Calculated Young's modulus, longitudinal speed of sound and Poisson's ratio of crystals of two elements

The following table gives the calculated Young's modulus, longitudinal speed of sound and Poisson's ratio for each of 9 crystals of two elements. All values were obtained with WC in GPAW 26.7.0.

| crystal | structure | Young's modulus (GPa) | longitudinal speed of sound (km/s) | Poisson's ratio |
|---|---|---|---|---|
| BaS | rock salt | 66.8 | 4.317 | 0.26 |
| Mg2Pb | antifluorite | 59.7 | 3.660 | 0.25 |
| GaN | rock salt | 420.2 | 8.138 | 0.22 |
| SiGe | zinc blende | 137.4 | 6.327 | 0.22 |
| HfZn | CsCl type | 137.6 | 4.117 | 0.32 |
| BaSe | rock salt | 58.2 | 3.744 | 0.26 |
| LiI | rock salt | 37.2 | 3.189 | 0.24 |
| NbAs | I4_1md | 241.2 | 6.117 | 0.27 |
| BaO | rock salt | 102.9 | 4.659 | 0.28 |

A higher longitudinal speed of sound is generally accompanied by a higher Young's modulus in this table. Consider, as a counterexample, BaO and HfZn. The longitudinal speed of sound is 4.659 km/s for BaO and 4.117 km/s for HfZn, whereas the Young's modulus is 102.9 GPa and 137.6 GPa, so the Young's modulus of BaO is lower despite its higher longitudinal speed of sound. Of the crystals in the table, GaN has the highest Young's modulus, at 420.2 GPa, and LiI the lowest, at 37.2 GPa. The series BaO 102.9 GPa, BaS 66.8 GPa, BaSe 58.2 GPa differs only in one element, taken from successive rows of the same group. Along it, the Young's modulus decreases throughout.